Using SIESTA 5.4.2 with PBEsol, we calculated the work function, mean nearest-neighbour distance and density of states near the Fermi level of 10 films with (111) faces. The table summarises these values.

| crystal | crystal structure | film | work function (eV) | mean nearest-neighbour distance (Å) | DOS within 0.2 eV of the Fermi level (states/eV per atom) |
|---|---|---|---|---|---|
| Au(111) | fcc | 7.1 Å | 5.438 | 2.902 | 0.303 |
| LiCd(111) | Fd-3m | 15.3 Å | 3.431 | 2.805 | 0.456 |
| Sn(111) | fcc | 11.2 Å | 4.123 | 3.316 | 0.542 |
| PdSe2(111) | Pa-3 | 7.2 Å | 5.456 | 2.519 | 0.649 |
| La3Mg(111) | – | 9 Å, La at the surface | 2.406 | 3.490 | 1.206 |
| LaMgTi2(111) | – | 9 Å, Ti at the surface | 2.739 | 2.952 | 1.341 |
| NiRu2(111) | – | 13 Å, Ni at the surface | 4.700 | 2.555 | 1.507 |
| Ni(111) | fcc | 10.0 Å | 4.939 | 2.427 | 1.728 |
| Ni2Pd3(111) | – | 11 Å, Ni at the surface | 4.475 | 2.567 | 1.911 |
| Pd(111) | – | 11 Å, Pd at the surface | 5.313 | 2.728 | 2.221 |

PdSe2(111) has the largest work function of the table, 5.456 eV. At the other end is La3Mg(111), with 2.406 eV. There is a general tendency for the mean nearest-neighbour distance to be smaller in crystals whose work function is larger.

An exception appears with Au(111) and NiRu2(111). The mean nearest-neighbour distance of Au(111) is larger (2.902 Å, against 2.555 Å for NiRu2(111)), even though Au(111) has the larger work function (5.438 eV, against 4.700 eV). If we separate out the 3 crystals that contain palladium, their work function averages 5.081 eV. For the rest, the average is 3.968 eV.